Comparing maximum gap near the Fermi level and defect formation energy among point defects in crystals that contain oxygen

Using the unnamed code with PBEsol, the maximum gap near the Fermi level and defect formation energy were calculated for 7 point defects in crystals that contain oxygen, and the results are gathered in the table.

\begin{tabular}{lrrrr}
\hline
crystal & crystal structure & defect & max. gap near the Fermi level (eV) & defect formation energy (eV) \\
\hline
CdSbO3 & R3 & F interstitial, cell of 31 atoms & 0.6 & -2.137 \\
Pb2TeO5 & C2/m & Te-on-Pb antisite (site 2 of 2), cell of 32 atoms & 1.3 & -0.140 \\
Li3AlGa2O6 & Cm & O vacancy (site 2 of 4), cell of 35 atoms & 1.6 & 2.983 \\
ThZrTiO6 & Cm & Ti-on-Th antisite, cell of 36 atoms & 3.2 & 4.003 \\
Ba2NbGaO6 & P4/mmm & O vacancy (next to 2 Ga), cell of 29 atoms & 1.5 & 4.270 \\
K2TaNbO6 & Cm & K vacancy (site 1 of 2), cell of 29 atoms & 2.1 & 4.510 \\
Ba2ZrSnO6 & P4/mmm & Sn interstitial, cell of 31 atoms & 2.1 & 8.418 \\
\hline
\end{tabular}

At one end of the range sits the Sn interstitial in Ba2ZrSnO6, with a defect formation energy of 8.418 eV. At the other end is the F interstitial in CdSbO3, with −2.137 eV. Broadly, crystals with a larger maximum gap near the Fermi level also tend to have a higher defect formation energy. Not every crystal follows this pattern. Compare the Ti-on-Th antisite in ThZrTiO6 and the K vacancy in K2TaNbO6, whose maximum gap near the Fermi level values are 3.2 eV and 2.1 eV, respectively. Although the maximum gap near the Fermi level of the Ti-on-Th antisite in ThZrTiO6 is larger, its defect formation energy (4.003 eV) is lower than that of the K vacancy in K2TaNbO6 (4.510 eV). The energies below are for neutral defects, where atoms are exchanged with the pure elements.